### Calculated band gap, density and volume per atom for crystals that contain iodine

For 12 crystals that contain iodine, the band gap, density and volume per atom were calculated with rSCAN in GPAW, and the results are collected below.

```
crystal	structure	band gap (eV)	density (g/cm³)	volume per atom (Å³)
TlI	rock salt	2.35	6.31	43.60
CuI	zinc blende	1.60	5.71	27.69
NaAgIBr	R3m	2.50	4.95	28.30
Zn2PI	P3m1	1.21	4.58	26.17
Cs2IF	P4/mbm	3.69	4.12	41.52
LiI	rock salt	4.96	4.05	27.45
NaLi3I4	Pm-3m	4.75	3.92	29.23
Na3LiI4	Pm-3m	4.44	3.74	32.39
NaI	rock salt	4.35	3.68	33.80
RbI	rock salt	4.36	3.48	50.67
LiI	wurtzite	4.95	3.34	33.29
KI	rock salt	4.50	3.10	44.47
```

Of the crystals in the table, LiI (rock salt) has the largest band gap, at 4.96 eV, while Zn2PI has the smallest, at 1.21 eV. The band gap and the density largely run against each other: a larger band gap usually comes with a lower density. Not every pair fits, however. Compared with RbI, LiI (rock salt) has the larger band gap, 4.96 eV against 4.36 eV, and still its density of 4.05 g/cm³ is higher than the 3.48 g/cm³ of RbI. Another counterexample follows from comparing TlI with Zn2PI. Although the band gap of TlI is larger (2.35 eV against 1.21 eV), the density of TlI is higher, with 6.31 g/cm³ compared with 4.58 g/cm³ for Zn2PI. The band gap follows no steady trend along LiI (rock salt) 4.96 eV, NaI 4.35 eV, KI 4.50 eV, RbI 4.36 eV, although only one element changes, down its group.